We calculated the volume per atom and density of 11 crystals that contain ruthenium with RPBE, running the calculations in GPAW. The table gathers the results. Unlike the other values, the mean atomic mass is simply worked out from the formula of each crystal. Calculations with RPBE usually give volumes slightly above the measured ones, which leads to densities slightly below them.

| crystal | mean atomic mass (u) | volume per atom (Å³) | density (g/cm³) |
|---|---|---|---|
| LaRu2P2 (I4/mmm) | 80.60 | 18.2 | 7.34 |
| Ru3Mo (Fm-3m) | 99.79 | 14.9 | 11.10 |
| Al4Co3Ru (Im-3m) | 48.22 | 12.5 | 6.42 |
| RuMo (CsCl type) | 98.51 | 15.2 | 10.73 |
| Ru4Si3Sn (R3) | 75.91 | 14.7 | 8.59 |
| NbAlRu2 (Heusler) | 80.51 | 15.0 | 8.92 |
| RuMo3 (Fm-3m) | 97.23 | 15.6 | 10.37 |
| Ru4Si3C (R3) | 62.57 | 13.0 | 8.02 |
| Ru4Si3Ge (R3) | 70.15 | 13.8 | 8.41 |
| Al4CoRu3 (Im-3m) | 58.76 | 13.4 | 7.26 |
| HfRuN2 (P4/mmm) | 76.89 | 11.2 | 11.43 |

- Of all the crystals listed, LaRu2P2 has the largest volume per atom and HfRuN2 the smallest volume per atom, with 18.2 Å³ and 11.2 Å³.
- In this table, volume per atom and mean atomic mass tend to move in the same direction, with a larger volume per atom in most cases pairing with a higher mean atomic mass.
- The trend breaks for LaRu2P2 and Ru3Mo: LaRu2P2 has a larger volume per atom (18.2 Å³, against 14.9 Å³ for Ru3Mo), but the mean atomic mass of LaRu2P2 is lower, at 80.60 u against 99.79 u.
- We can also point to Al4CoRu3 and HfRuN2 as an exception. The values of volume per atom are 13.4 Å³ and 11.2 Å³, so Al4CoRu3 has the larger volume per atom. Its mean atomic mass, though, is lower than that of HfRuN2, with 58.76 u against 76.89 u.
- A close match in volume per atom does not mean a close match in mean atomic mass. With 14.9 Å³ and 14.7 Å³, Ru3Mo and Ru4Si3Sn are nearly equal in volume per atom, yet their mean atomic mass is 99.79 u and 75.91 u.